Here we look at 16 carbon interstitials. For each one, the table gives the maximum shift of a host atom and defect formation energy as calculated with PET-OMAD-S using UPET.

| crystal | crystal structure | defect | max. shift of a host atom (Å) | defect formation energy (eV) |
|---|---|---|---|---|
| CuIr2S4 | spinel | C interstitial, cell of 29 atoms | 1.359 | 3.05 |
| ZrHfTiN3 | P3m1 | C interstitial, cell of 25 atoms | 1.276 | 4.32 |
| Sb | R-3m | C interstitial, cell of 33 atoms | 0.877 | 3.64 |
| TaNb3N4 | Pmm2 | C interstitial, cell of 33 atoms | 0.795 | 4.83 |
| Ge | R-3 | C interstitial, cell of 33 atoms | 0.750 | 2.80 |
| CaMgSi2Ge2 | R3m | C interstitial, cell of 25 atoms | 0.714 | 2.00 |
| YC6 | P6_3/mmc | C interstitial, cell of 43 atoms | 0.691 | 2.37 |
| Ta3Ge | Pm-3n | C interstitial, cell of 33 atoms | 0.560 | 1.60 |
| BaIr2B2 | I4/mmm | C interstitial, cell of 26 atoms | 0.518 | 0.47 |
| MoN | P6_3/mmc | C interstitial, cell of 33 atoms | 0.502 | 4.21 |
| BaPtSi3 | I4mm | C interstitial, cell of 26 atoms | 0.422 | 1.41 |
| Hf2TiC3 | I4/mmm | C interstitial, cell of 31 atoms | 0.371 | 2.29 |
| AlRe2B2 | Cmmm | C interstitial, cell of 26 atoms | 0.282 | 2.98 |
| BaAl2 | cubic Laves | C interstitial, cell of 25 atoms | 0.256 | 1.06 |
| AlIr | P3m1 | C interstitial, −3% biaxial strain in the (0001) plane, cell of 33 atoms | 0.180 | 1.50 |
| Zr | P6/mmm | C interstitial, cell of 37 atoms | 0.155 | -1.38 |

Looking down the column, the C interstitial in TaNb3N4 has the highest defect formation energy in the table (4.83 eV), while the C interstitial in Zr has the lowest (-1.38 eV). As a general pattern, the defect formation energy tends to be higher where the maximum shift of a host atom is larger. Some crystals may not follow it. Exceptions do occur, such as the C interstitial in Ta3Ge compared with the C interstitial in AlRe2B2. With 0.560 Å against 0.282 Å, the C interstitial in Ta3Ge has the larger maximum shift of a host atom, but its defect formation energy (1.60 eV) is lower than that of the C interstitial in AlRe2B2 (2.98 eV). Of the crystals listed, 3 contain nitrogen. Their mean defect formation energy is 4.45 eV, while the others have a mean of 1.83 eV.

A note on the defects: they are neutral, and their energies are for atoms exchanged with the pure elements.